Density, lattice parameter a, maximum zone-centre phonon frequency without LO shift and minimum optical phonon frequency across crystals of space group F-43m, calculated values

I ran RPBE calculations in SIESTA 5.4.2 for 6 crystals of space group F-43m and collected their density, lattice parameter a, maximum zone-centre phonon frequency without LO shift and minimum optical phonon frequency in the table below.

| crystal | density (g/cm³) | a (Å) | max. phonon at Γ, no LO shift (cm⁻¹) | min. optical phonon at Γ (cm⁻¹) |
|---|---|---|---|---|
| CaLiZn2 | 3.893 | 6.719 | 327 | 141.64 |
| Ni2AgSn | 9.065 | 6.317 | 195 | 137.46 |
| Li2AgSn | 5.322 | 6.695 | 327 | 117.13 |
| ZrSiO4 | 2.103 | 8.334 | 1018 | 42.99 |
| HfSiO4 | 3.152 | 8.292 | 1039 | 27.80 |
| SiGeO4 | 2.288 | 7.820 | 1089 | -148.51 |

I see a tendency for the maximum zone-centre phonon frequency without LO shift to run against the minimum optical phonon frequency: where the minimum optical phonon frequency is higher, the maximum zone-centre phonon frequency without LO shift is mostly lower. I find that CaLiZn2 and Ni2AgSn break the tendency. CaLiZn2 has the higher minimum optical phonon frequency (141.64 cm⁻¹ to 137.46 cm⁻¹), while its maximum zone-centre phonon frequency without LO shift, 327 cm⁻¹, is higher than that of Ni2AgSn, 195 cm⁻¹. I split the table into the 3 crystals that contain oxygen and the remainder. The mean minimum optical phonon frequency is -25.91 cm⁻¹ in the first group and 132.08 cm⁻¹ in the second. For the table of phonon frequencies, the convention I follow is that a negative number marks an imaginary frequency. An imaginary frequency indicates that this form of the structure is not stable.